### Calculated volume per atom and formation energy of crystals that contain ruthenium

This table gives the volume per atom and formation energy of 16 crystals that contain ruthenium as calculated with SevenNet-0 in SevenNet. The column of mean atomic mass comes from the formula, not from the calculations.

| crystal | structure | volume per atom (Å³) | formation energy (eV/atom) | mean atomic mass (u) |
|---|---|---|---|---|
| TiRu2GeO8 | Immm | 10.6 | −1.610 | 38 |
| SrCaRu2O6 | I-42m | 12.2 | −1.791 | 43 |
| BaSrTiRuO6 | P4/mmm | 12.8 | −2.470 | 47 |
| HfRuSn2O6 | C2/m | 13.1 | −1.728 | 61 |
| Ni2PtRu3 | Cmmm | 13.3 | 0.106 | 103 |
| Sr2HfRuO6 | P4/mmm | 13.5 | −2.575 | 55 |
| RuSnPb2O6 | P4/mmm | 13.5 | −1.155 | 73 |
| Sr2ZrRuO6 | I4/m | 13.5 | −2.532 | 46 |
| RhRu11 | Pmm2 | 14.1 | 0.005 | 101 |
| Ru3Re | P6_3/mmc | 14.2 | −0.099 | 122 |
| Ru6WMo | P-6m2 | 14.4 | −0.143 | 111 |
| NiRu3Si8 | Pm-3m | 14.8 | −0.383 | 49 |
| PdPt2RuGe4 | Pm | 16.5 | −0.470 | 111 |
| YRu2Si2 | I4/mmm | 16.8 | −0.932 | 69 |
| MnRuSn4 | I422 | 20.4 | −0.118 | 105 |
| HgRuBiP | R3m | 22.7 | −0.033 | 135 |

No crystal here exceeds HgRuBiP in volume per atom, which reaches 22.7 Å³, and none falls below TiRu2GeO8, which comes to 10.6 Å³. As a rule, where the volume per atom is larger, the mean atomic mass is higher too. The volume per atom of NiRu3Si8 is larger than that of Ni2PtRu3, 14.8 Å³ compared with 13.3 Å³, and still its mean atomic mass is lower: 49 u for NiRu3Si8, 103 u for Ni2PtRu3. HfRuSn2O6 and Ni2PtRu3 have nearly the same volume per atom, 13.1 Å³ and 13.3 Å³, but clearly different mean atomic mass: 61 u against 103 u.